For 14 oxygen interstitials, the defect formation energy and maximum shift of a host atom given below were calculated at the SevenNet-0+D3(BJ) level using SevenNet.

| crystal | crystal structure | defect | defect formation energy (eV) | max. shift of a host atom (Å) |
|---|---|---|---|---|
| LaScNb2O8 | I-4 | O interstitial, cell of 25 atoms | 2.388 | 0.31 |
| ZnGeN2 | R-3m | O interstitial, cell of 29 atoms | 0.217 | 0.31 |
| AlGa2Te3 | C2/m | O interstitial, cell of 37 atoms | -3.328 | 0.34 |
| Bi3SbTe5S | Cm | O interstitial, cell of 31 atoms | -0.778 | 0.51 |
| Al2In3As2P3 | R3m | O interstitial, cell of 31 atoms | -1.324 | 0.52 |
| SiGeSn2O8 | Cmm2 | O interstitial, cell of 25 atoms | 2.253 | 0.52 |
| BaSrHf2O6 | Cmmm | O interstitial, cell of 31 atoms | 2.823 | 0.53 |
| AlGa2InO6 | R3 | O interstitial, cell of 41 atoms | 2.036 | 0.63 |
| LiBO2 | I-42d | O interstitial, cell of 33 atoms | 2.584 | 0.69 |
| SnSiO4 | Cmmm | O interstitial, cell of 25 atoms | 1.423 | 0.72 |
| AlIn3N4 | P-43m | O interstitial, cell of 33 atoms | 0.393 | 0.82 |
| SrN6 | Fddd | O interstitial, cell of 57 atoms | 0.273 | 0.85 |
| In2CS | R3m | O interstitial, cell of 29 atoms | -1.817 | 0.93 |
| ZrHfS4 | P-3m1 | O interstitial, cell of 37 atoms | -1.117 | 1.10 |

Comparing maximum shift of a host atom with defect formation energy across the table reveals no clear trend. In terms of defect formation energy, the O interstitial in BaSrHf2O6 (2.823 eV) and the O interstitial in AlGa2Te3 (-3.328 eV) mark the two ends of the range.